**Calculated surface energy, ionisation energy and electron affinity of films that contain antimony**

Each row of the table is one of 11 films that contain antimony. The columns give the surface energy, ionisation energy and electron affinity from PBEsol calculations. GPAW 26.7.0 was used for all of them.

```
crystal           crystal structure    film  surface energy (J/m²)  ionisation energy (eV)  electron affinity (eV)
AlGaInBiSb4(100)                I-4  12.8 Å                    0.3                     4.9                   4.313
Al3Sb2As(11-20)                P3m1   6.4 Å                    0.7                     5.1                   5.042
Al4Sb3As(010)                    Cm   8.6 Å                    0.6                     5.0                   4.274
AlInSbAs(11-20)                 R3m   6.4 Å                    0.5                     5.0                   4.848
CoSbS(001)                    P2_13  11.5 Å                    1.1                     4.7                   4.604
Li3Sb(110)                    Fm-3m  11.5 Å                    0.6                     4.0                   3.131
SrCd2SbP(11-20)                P3m1   9.0 Å                    0.6                     4.1                   3.576
AgSbTe2(11-20)                 R-3m   4.3 Å                    0.3                     4.3                   3.640
BiSb3Te6(010)                    Cm   8.5 Å                    0.3                     4.8                   4.351
WSbP(010)                    Cmc2_1   6.0 Å                    1.2                     4.8                   4.674
AlInSbP(11-20)                  R3m   6.3 Å                    0.5                     5.0                   4.897
```

The electron affinity and the ionisation energy tend to go together. A larger electron affinity mostly comes with a higher ionisation energy. WSbP(010) and Al4Sb3As(010) do not fit the tendency. WSbP(010) has a larger electron affinity (4.674 eV, against 4.274 eV for Al4Sb3As(010)). Its ionisation energy is lower all the same (4.8 eV, against 5.0 eV). The highest ionisation energy in the table is that of Al3Sb2As(11-20). The lowest is that of Li3Sb(110).